A table of change in volume per atom, density of states near the Fermi level and distance to the site's neighbours for point defects in crystals that contain copper

The table below collects the change in volume per atom, density of states near the Fermi level and distance to the site's neighbours of 10 point defects in crystals that contain copper, all of them calculated with r2SCAN in VASP 6.6.1.

| crystal | crystal structure | defect | change in volume (%) | DOS within 0.4 eV of the Fermi level (states/eV per atom) | mean distance to neighbours (Å) |
|---|---|---|---|---|---|
| CuS | P6_3/mmc | 5.56% Br | 1.746 | 0.36 | 2.55 |
| Al2Cu | I4/mcm | 25% V | 3.280 | 0.49 | 2.57 |
| Al4Ni3Cu | P4/mmm | Pt-doped, cell of 32 atoms | 1.563 | 0.31 | 2.58 |
| LaCu5 | P6/mmm | 10% Au | 3.366 | 0.57 | 2.65 |
| CuPd | CsCl type | 12.5% Pt | 2.174 | 0.76 | 2.65 |
| ZnCuTeS | R3m | 14.3% Sb | 3.369 | 0.39 | 2.66 |
| Cu3Ag | C2/m | 3.7% Pd | 0.839 | 0.29 | 2.66 |
| Cu3Au | Cu3Au type | In-doped, cell of 32 atoms | 0.739 | 0.29 | 2.67 |
| Al4CuRu | P4/mmm | 6.25% Zn | -0.035 | 0.34 | 2.76 |
| Al4CuPt | I422 | In-doped, cell of 24 atoms | 1.970 | 0.33 | 3.04 |

The density of states near the Fermi level and the change in volume per atom tend to go together: where the density of states near the Fermi level is higher, the change in volume per atom is mostly larger as well. A departure from this tendency is seen for CuPd with 12.5% Pt and ZnCuTeS with 14.3% Sb. Of the two, CuPd with 12.5% Pt has the higher density of states near the Fermi level, 0.76 states/eV per atom compared with 0.39 states/eV per atom, whereas its change in volume per atom, 2.174 %, is smaller than the 3.369 % of ZnCuTeS with 14.3% Sb.